# Computed gap between filled and empty levels and defect formation energy of point defects in crystals that contain oxygen

This memo covers 8 point defects in crystals that contain oxygen. For each one the table gives gap between filled and empty levels and defect formation energy, as calculated with PBEsol in Quantum ESPRESSO.

| crystal | crystal structure | defect | gap between filled and empty levels (eV) | defect formation energy (eV) |
|---|---|---|---|---|
| TiO2 | P2_1/c | Li interstitial, cell of 25 atoms | 0.0 | -0.37 |
| Mg2AlIn3O8 | R-3m | In vacancy, cell of 27 atoms | 0.0 | 8.36 |
| Si2N2O | Cmc2_1 | Li interstitial, cell of 31 atoms | 0.0 | 1.93 |
| Mg2SiO4 | spinel | Mg vacancy, cell of 27 atoms | 0.0 | 8.30 |
| Sr2Zr7O16 | R-3 | O vacancy (site 1 of 4), cell of 24 atoms | 0.6 | 6.71 |
| MgZnO2 | P4/mmm | Mg-on-Zn antisite, −0.75% biaxial strain in the (001) plane, cell of 32 atoms | 1.9 | -2.84 |
| Mg2ZnO3 | Pmmm | Mg-on-Zn antisite, cell of 48 atoms | 2.6 | -2.83 |
| AlGa2InO6 | R3 | Al-on-Ga antisite (site 2 of 2), cell of 40 atoms | 2.7 | -2.84 |

Sorting by gap between filled and empty levels mostly sorts by defect formation energy in reverse: crystals with a larger gap between filled and empty levels generally show a lower defect formation energy. The trend breaks for the O vacancy in Sr2Zr7O16 and the Li interstitial in TiO2. With 0.6 eV against 0.0 eV, the gap between filled and empty levels of the O vacancy in Sr2Zr7O16 is larger, while its defect formation energy of 6.71 eV is higher than the -0.37 eV of the Li interstitial in TiO2.

For the record, the defects carry no charge, and the energies assume atoms are exchanged with the pure elements.